Minimum direct gap and electron affinity of films that contain oxygen

The table lists the minimum direct gap and electron affinity of 6 films that contain oxygen, all calculated with PBEsol in CP2K 2026.2. Structures used here come from earlier relaxations with LDA.

```
crystal,crystal structure,film,minimum direct gap (eV),electron affinity (eV)
MgO(001),rock salt,6.2 Å,3.8,1.437
HfO2(010),P2_1/c,10.3 Å,2.0,1.555
ZrO2(100),P4_2/nmc,5.3 Å,2.6,2.112
LiNbO3(11-20),R3c,10.1 Å,3.1,4.050
InGaZnO4(11-20),R3m,6.6 Å,1.8,4.685
Cu3AgO2(110),Cmce,8.7 Å,0.3,5.354
```

The minimum direct gap spans from 0.3 eV for Cu3AgO2(110) to 3.8 eV for MgO(001). As the minimum direct gap grows, the electron affinity tends to fall, though not in every case. An exception appears between LiNbO3(11-20) (minimum direct gap 3.1 eV, electron affinity 4.050 eV) and HfO2(010) (minimum direct gap 2.0 eV, electron affinity 1.555 eV). The minimum direct gap is larger for LiNbO3(11-20), but its electron affinity is larger.